## Table of density of states near the Fermi level, mean nearest-neighbour distance and formation energy for crystals of space group P4/mmm

I used SIESTA 5.4.2 with AM05 to calculate the density of states near the Fermi level, mean nearest-neighbour distance and formation energy for 18 crystals of space group P4/mmm. The table gives the values I obtained.

```
crystal,DOS within 0.2 eV of the Fermi level (states/eV per atom),mean nearest-neighbour distance (Å),formation energy (eV/atom)
SrMnNO2,0.327,2.033,-1.64
CdCuO2,0.207,2.053,-0.81
LiInO,0.155,2.165,-1.15
TaNbC2,0.325,2.219,-0.67
Sr2TlAgO4,0.039,2.235,-1.44
SrMgH4,0.056,2.240,-0.29
GaNi5P,0.191,2.296,-0.48
TaP4,0.389,2.301,-0.28
Fe4Co3Ni,1.012,2.421,0.01
Fe4Co3Pd,0.692,2.442,0.00
Fe4Co3Pt,0.720,2.443,-0.04
Pt2SeO,0.617,2.451,0.53
Al4Ni3Ag,0.336,2.501,-0.48
TaAlCo2,0.727,2.502,-0.42
NiCu2Ag,0.507,2.573,0.17
Cu2AgRh,0.607,2.578,0.12
Ta3Ru2W,0.649,2.721,-0.28
Ta3AlRu2,0.684,2.732,-0.23
```

At the top of the range for formation energy is Pt2SeO with 0.53 eV/atom, and at the bottom is SrMnNO2 with -1.64 eV/atom. When I compared the formation energy with the mean nearest-neighbour distance, a higher formation energy was most of the time linked to a larger mean nearest-neighbour distance.

For Pt2SeO and Ta3AlRu2, the relation is reversed. The formation energy of Pt2SeO is higher (0.53 eV/atom against -0.23 eV/atom), but its mean nearest-neighbour distance is smaller (2.451 Å against 2.732 Å). Fe4Co3Ni and TaAlCo2 also do not follow the pattern. With 0.01 eV/atom, Fe4Co3Ni has the higher formation energy of the two (TaAlCo2 has -0.42 eV/atom), but its mean nearest-neighbour distance is smaller: 2.421 Å for Fe4Co3Ni and 2.502 Å for TaAlCo2. I split the table into the 3 crystals that contain strontium and the rest. The first group has a mean formation energy of -1.12 eV/atom, the second one of -0.27 eV/atom. The crystals Fe4Co3Ni 0.01 eV/atom, Fe4Co3Pd 0.00 eV/atom, Fe4Co3Pt -0.04 eV/atom differ only in one element, which moves down a group. Along this series the formation energy decreases every time.